Listed: maximum atomic spin moment and outward shift of the neighbours of 9 iron vacancies. All values were calculated with PBEsol in the unnamed plane-wave code.

```
crystal     crystal structure                                                                 defect  max. spin moment of an atom (μB)  mean outward shift of neighbours (Å)
LuScFe4O8                C2/m                             Fe vacancy (site 1 of 2), cell of 27 atoms                               3.5                                 0.224
InFe3O6                    R3                             Fe vacancy (site 2 of 3), cell of 39 atoms                               3.5                                 0.124
FePd3              Cu3Au type                                           Fe vacancy, cell of 31 atoms                               3.3                                 0.003
FeNi4Pd2Pt               Pmm2  Fe vacancy, −0.5% biaxial strain in the (010) plane, cell of 31 atoms                               2.9                                −0.024
Fe7Pt                   Im-3m                            Fe vacancy (next to 8 Fe), cell of 31 atoms                               2.8                                −0.065
Fe2Co3Cu3                P4mm                   Fe vacancy (next to 4 Co and 8 Cu), cell of 31 atoms                               2.7                                −0.027
FeCo                   P2_1/m                                           Fe vacancy, cell of 31 atoms                               2.6                                −0.071
Fe2B                   I4/mcm                                           Fe vacancy, cell of 23 atoms                               2.0                                −0.035
ZrHfFe4                 P-6m2                             Fe vacancy (site 3 of 3), cell of 35 atoms                               2.0                                −0.022
```

Where the outward shift of the neighbours is larger, the maximum atomic spin moment is mostly larger too. Against the tendency, the maximum atomic spin moment of the Fe vacancy in ZrHfFe4 is smaller than that of the Fe vacancy in Fe7Pt (2.0 μB against 2.8 μB), although the Fe vacancy in ZrHfFe4 has the larger outward shift of the neighbours (−0.022 Å against −0.065 Å). Of all entries, the outward shift of the neighbours is largest for the Fe vacancy in LuScFe4O8, at 0.224 Å, and smallest for the Fe vacancy in FeCo, at −0.071 Å.